In MACE 0.3.16, we ran MACE-MPA-0 calculations on 11 crystals that contain oxygen. The table holds the resulting volume per atom, formation energy and density.

```
crystal                    volume per atom (Å³)  formation energy (eV/atom)  density (g/cm³)
InAg3O2 (Cmme)                             19.4                      −0.274              6.7
RbIO4 (I4_1/a)                             21.1                      −0.926              3.6
Na2O (Pnma)                                13.8                      −1.239              2.5
KLiO (P6_3/mmc)                            14.2                      −1.441              2.4
CaRhO3 (Cmcm)                              11.5                      −1.841              5.5
MgSnO3 (R32)                               11.6                      −2.228              5.5
Si3GeO8 (P1)                               18.1                      −2.643              2.2
NaTaO3 (cubic perovskite)                  12.6                      −2.799              6.6
Hf3SnO8 (P-4m2)                            11.4                      −3.170              9.5
PrAlO3 (R-3c)                              11.0                      −3.403              6.5
Zr2HfTiO8 (C2/m)                           12.5                      −3.436              5.9
```

The formation energy ranges from −3.436 eV/atom for Zr2HfTiO8 to −0.274 eV/atom for InAg3O2. As a tendency, a crystal with a higher formation energy also has a larger volume per atom. CaRhO3 and NaTaO3 go against this tendency. The formation energy is −1.841 eV/atom for CaRhO3 and −2.799 eV/atom for NaTaO3, so it is higher for CaRhO3, but the volume per atom of CaRhO3 is smaller: 11.5 Å³ compared with 12.6 Å³.